Maximum atomic spin moment and maximum gap near the Fermi level in point defects in crystals that contain oxygen

Below are 12 point defects in crystals that contain oxygen. For each, the maximum atomic spin moment and maximum gap near the Fermi level are given. The values come from PBEsol calculations in FLEUR MaX-R8.1. The atomic positions and cells were relaxed with r2SCAN before this step.

```
crystal    crystal structure                                          defect  max. spin moment of an atom (μB)  max. gap near the Fermi level (eV)
KLaTi2O6              P4/mmm                                         16.7% N                              0.54                               0.803
ZnGa2O4               spinel                    Ga vacancy, cell of 27 atoms                              0.37                               2.021
Ba2ZrSnO6             P4/mmm                                         16.7% N                              0.60                               2.250
Ba2NbGaO6             P4/mmm                    Nb vacancy, cell of 39 atoms                              0.44                               2.344
YAlO3                    R32                                         16.7% N                              0.52                               2.702
La3ScO6                 Amm2                                         16.7% F                              0.12                               2.997
Sr2ZrSnO6               I4/m                                         8.33% N                              0.53                               3.099
Y2O3                   P-3m1                                         16.7% N                              0.70                               3.155
SrO                rock salt               Sr interstitial, cell of 33 atoms                              0.00                               3.212
ZrO2                  Pca2_1                                          25% Ca                              0.51                               3.309
Li2O                    R-3m  12.5% N, +2% biaxial strain in the (111) plane                              0.62                               3.551
HfO2                  Pca2_1                                           25% Y                              0.22                               4.202
```

In this table the maximum gap near the Fermi level and the maximum atomic spin moment show no clear relation. HfO2 with 25% Y has the largest maximum gap near the Fermi level in the table, 4.202 eV. KLaTi2O6 with 16.7% N has the smallest maximum gap near the Fermi level, 0.803 eV. Same maximum gap near the Fermi level, nearly: 3.155 eV for Y2O3 with 16.7% N, 3.212 eV for the Sr interstitial in SrO. The maximum atomic spin moment, however, is 0.70 μB and 0.00 μB.